### Calculated band gap and density for crystals of four elements

14 crystals of four elements with their band gap and density, calculated with r2SCAN in VASP.

```
crystal     structure  band gap (eV)  density (g/cm³)
GaCuHg2S4       I-42m           0.25             6.22
ZrHfTi2O8        P422           3.38             6.54
Zr6TiGeO16         C2           4.00             5.78
Zn2CuGeO4         R3m           0.00             5.68
KLaSiS4        P2_1/m           3.07             3.05
RbKIBr         P4/mmm           4.67             3.16
Ta2Nb2VC5         R3m           0.00            10.15
TiTaNb2Co8        R3m           0.00            10.02
GaInAg2O4        P2/c           0.82             7.22
ZnHgSeS          Pmm2           0.50             6.45
InCuAu2Sb        P3m1           0.00            11.29
Mg2GaAgS4      Pmn2_1           2.81             3.33
TiTaNbC3         I4mm           0.00             9.09
BaCaTi2O6        Pmm2           2.39             4.97
```

Where band gap is larger, density is mostly lower. An exception is GaInAg2O4: its band gap is larger than that of Zn2CuGeO4 (0.82 eV against 0.00 eV), yet its density is higher (7.22 g/cm³ against 5.68 g/cm³).